The table lists the maximum gap near the Fermi level and maximum atomic spin moment of 9 point defects in crystals that contain oxygen, calculated with PBEsol0 in the unnamed code. All structures had been relaxed beforehand with PBEsol.

```json
[
  {"crystal": "Mg3MnO4", "crystal structure": "C2/m", "defect": "Mg-on-Mn antisite, cell of 32 atoms", "max. gap near the Fermi level (eV)": 4.508, "max. spin moment of an atom (μB)": 4.20},
  {"crystal": "ZrHfSiGeO8", "crystal structure": "I-4", "defect": "Ta-doped, cell of 48 atoms", "max. gap near the Fermi level (eV)": 3.978, "max. spin moment of an atom (μB)": 0.45},
  {"crystal": "La2O3", "crystal structure": "C2/m", "defect": "25% Ba, −4.5% biaxial strain in the (11-20) plane", "max. gap near the Fermi level (eV)": 3.850, "max. spin moment of an atom (μB)": 0.52},
  {"crystal": "NiSb2O4", "crystal structure": "P4_2/mbc", "defect": "Ni vacancy, cell of 27 atoms", "max. gap near the Fermi level (eV)": 2.292, "max. spin moment of an atom (μB)": 1.69},
  {"crystal": "ScGa2InO6", "crystal structure": "R3", "defect": "Sc vacancy, cell of 39 atoms", "max. gap near the Fermi level (eV)": 2.808, "max. spin moment of an atom (μB)": 0.63},
  {"crystal": "Li2FeCoO4", "crystal structure": "R-3m", "defect": "Cd-doped, cell of 32 atoms", "max. gap near the Fermi level (eV)": 1.449, "max. spin moment of an atom (μB)": 0.85},
  {"crystal": "NaLiNb2O6", "crystal structure": "R3", "defect": "Cl-doped, cell of 40 atoms", "max. gap near the Fermi level (eV)": 3.386, "max. spin moment of an atom (μB)": 0.22},
  {"crystal": "ZnGa2O4", "crystal structure": "spinel", "defect": "Cu-doped, cell of 28 atoms", "max. gap near the Fermi level (eV)": 2.146, "max. spin moment of an atom (μB)": 0.64},
  {"crystal": "ScFeO3", "crystal structure": "R32", "defect": "Sc vacancy, cell of 39 atoms", "max. gap near the Fermi level (eV)": 2.778, "max. spin moment of an atom (μB)": 3.97}
]
```

The Mg-on-Mn antisite in Mg3MnO4 has the largest maximum atomic spin moment in the table, 4.20 μB, and Cl-doped NaLiNb2O6 has the smallest maximum atomic spin moment, 0.22 μB. Knowing the maximum gap near the Fermi level of a crystal in this table tells little about its maximum atomic spin moment.